Computed surface energy and density of states near the Fermi level of films that contain titanium

In the following table you will find 17 films that contain titanium together with their surface energy and density of states near the Fermi level. All of these numbers were calculated with LDA in SIESTA.

```
crystal          crystal structure    film  surface energy (J/m²)  DOS within 0.2 eV of the Fermi level (states/eV per atom)
TiVO4(010)                    Cmmm  12.9 Å                   0.72                                                      0.385
Ti2NbN3(001)                I4/mmm  19.2 Å                   1.92                                                      0.422
TiN(110)                 rock salt  10.4 Å                   3.41                                                      0.440
TiWC2(10-10)                  R-3m   5.2 Å                   3.93                                                      0.469
MgTiB4(11-20)               P6/mmm   4.5 Å                   3.87                                                      0.506
Ti2N(001)                 I4_1/amd   8.8 Å                   2.42                                                      0.543
NaTiAsCl(11-20)                R3m   5.2 Å                   0.59                                                      0.574
TiNiGe2(100)                Pmn2_1   7.7 Å                   1.50                                                      0.599
TiNbO4(010)                   Cmmm   6.7 Å                   0.93                                                      0.657
TiO(10-10)                   P-62m   7.1 Å                   2.58                                                      0.716
TiRu(110)                CsCl type   8.6 Å                   3.09                                                      0.726
TiAl3(100)                  I4/mmm   5.7 Å                   2.15                                                      0.835
TiSi2(001)                    Fddd   6.4 Å                   2.34                                                      0.861
TiS(11-20)                 WC type   9.7 Å                   2.26                                                      0.893
TiCu(001)                   P4/nmm  11.7 Å                   3.11                                                      1.061
TiNbMo2(010)                  Imm2   8.8 Å                   2.88                                                      1.076
TiMo(100)                     Cmmm  14.3 Å                   3.01                                                      1.191
```

I find the highest surface energy for TiWC2(10-10), 3.93 J/m², and the lowest for NaTiAsCl(11-20), 0.59 J/m². There is no clear tendency linking the surface energies and the densities of states near the Fermi level of these crystals. I find almost the same surface energy for TiRu(110) and TiCu(001), 3.09 J/m² against 3.11 J/m², while the density of states near the Fermi level differs clearly: 0.726 states/eV per atom against 1.061 states/eV per atom. The mean surface energy is 1.41 J/m² for the 3 crystals that contain oxygen and 2.61 J/m² for all other crystals here.